Computed data for crystals that contain niobium: maximum zone-centre phonon frequency without LO shift and minimum optical phonon frequency

For 12 crystals that contain niobium, the table gives the maximum zone-centre phonon frequency without LO shift and minimum optical phonon frequency as calculated with PET-OMAD-S in UPET 0.3.1. Mean atomic masses are obtained from the formulas alone and are not results of the calculations.

<table>
<tr><th>crystal</th><th>mean atomic mass (u)</th><th>max. phonon at Γ, no LO shift (cm⁻¹)</th><th>min. optical phonon at Γ (cm⁻¹)</th></tr>
<tr><td>Rb2NbBiO6 (Fm-3m)</td><td>57</td><td>767.0</td><td>123.66</td></tr>
<tr><td>Ti2Nb2CN3 (Pmmm)</td><td>42</td><td>716.2</td><td>141.77</td></tr>
<tr><td>Ta2NbC3 (P-3m1)</td><td>82</td><td>681.6</td><td>88.59</td></tr>
<tr><td>Ta2NbMoC2 (P3m1)</td><td>96</td><td>676.0</td><td>50.22</td></tr>
<tr><td>Nb5MoN6 (Amm2)</td><td>54</td><td>655.8</td><td>158.98</td></tr>
<tr><td>Ta2Nb2VN5 (Imm2)</td><td>67</td><td>631.0</td><td>-136.05</td></tr>
<tr><td>NbC (P6_3/mmc)</td><td>52</td><td>624.5</td><td>198.96</td></tr>
<tr><td>TaNb5C6 (Pmm2)</td><td>60</td><td>608.2</td><td>110.78</td></tr>
<tr><td>YNbSi2 (Pmc2_1)</td><td>59</td><td>396.8</td><td>125.04</td></tr>
<tr><td>Ta2Nb4AsP5 (Imm2)</td><td>80</td><td>385.5</td><td>56.75</td></tr>
<tr><td>Ta2NbWGe8 (Pmmm)</td><td>102</td><td>242.2</td><td>106.46</td></tr>
<tr><td>NbSb2 (C2/m)</td><td>112</td><td>237.6</td><td>97.19</td></tr>
</table>

- Of all entries, NbC has the highest minimum optical phonon frequency and Ta2Nb2VN5 the lowest minimum optical phonon frequency, with 198.96 cm⁻¹ and -136.05 cm⁻¹.
- A higher mean atomic mass mostly goes with a lower minimum optical phonon frequency.
- One exception is Ta2NbWGe8, whose mean atomic mass (102 u) is higher than that of Ta2Nb2VN5 (67 u) while its minimum optical phonon frequency (106.46 cm⁻¹) is higher than that of Ta2Nb2VN5 (-136.05 cm⁻¹).
- For the 6 crystals that contain tantalum, the mean minimum optical phonon frequency is 46.12 cm⁻¹, compared with 140.93 cm⁻¹ for the rest.

Where a frequency is negative, it stands for an imaginary mode, and the structure is then not stable in this form.